## Computed values of mean nearest-neighbour distance and density for crystals that contain carbon

The following table gives calculated values for the mean nearest-neighbour distance and density of 10 crystals that contain carbon. All values come from PBEsol calculations performed in GPAW.

```
crystal	structure	mean nearest-neighbour distance (Å)	density (g/cm³)
Hf4CN2	I-4m2	2.23	13.4
TiTa2C3	Immm	2.19	11.6
ZrHf2C3	I4/mmm	2.31	10.8
Zr2TaC3	Immm	2.27	9.2
Mo2SiC	P-6m2	2.28	7.8
AlMo4C3	P6_3/mmc	2.20	7.8
TiAlMoC	P-6m2	2.27	5.7
Si4GeSn3C8	R3m	1.94	5.3
MgSc6CdC2	Fm-3m	2.46	3.8
Si3C	Pmma	2.00	2.6
```

The density ranges from 2.6 g/cm³ for Si3C to 13.4 g/cm³ for Hf4CN2. The density and the mean nearest-neighbour distance show no evident connection across these crystals. Averaged over the 3 crystals that contain silicon, the density is 5.2 g/cm³. For the remaining crystals the average is 8.9 g/cm³.